# The Fermi velocity, density of states near the Fermi level, formation energy and lattice parameter a of crystals of space group R-3m from calculation

All values in the table were calculated with optPBE-vdW in VASP 6.6.1 and give the Fermi velocity, density of states near the Fermi level, formation energy and lattice parameter a of 7 crystals of space group R-3m.

```
crystal	mean Fermi velocity (×10⁵ m/s)	DOS within 0.2 eV of the Fermi level (states/eV per atom)	formation energy (eV/atom)	a (Å)
TiNbN2	6.87	0.452	-1.502	3.0615
TiMoN2	4.95	0.580	-1.066	3.0175
TiAlN2	4.61	0.357	-1.518	2.9273
TiVN2	4.40	0.579	-1.498	2.9721
CuAuO2	3.13	0.517	-0.189	3.5354
CdGeN2	2.44	0.184	0.672	3.7129
CdSiN2	2.32	0.212	0.359	3.6404
```

Of all entries, TiNbN2 has the highest Fermi velocity and CdSiN2 the lowest Fermi velocity, with 6.87 ×10⁵ m/s and 2.32 ×10⁵ m/s. Crystals with a higher formation energy tend to have a lower Fermi velocity. TiNbN2 runs against this tendency: its formation energy is higher than that of TiAlN2 (-1.502 eV/atom vs. -1.518 eV/atom), but its Fermi velocity is higher (6.87 ×10⁵ m/s vs. 4.61 ×10⁵ m/s). Crystals that contain titanium (4 in the table) average 5.21 ×10⁵ m/s in Fermi velocity, the others 2.63 ×10⁵ m/s. TiNbN2 and TiAlN2 have nearly the same formation energy (-1.502 eV/atom and -1.518 eV/atom) but clearly different values of Fermi velocity (6.87 ×10⁵ m/s and 4.61 ×10⁵ m/s).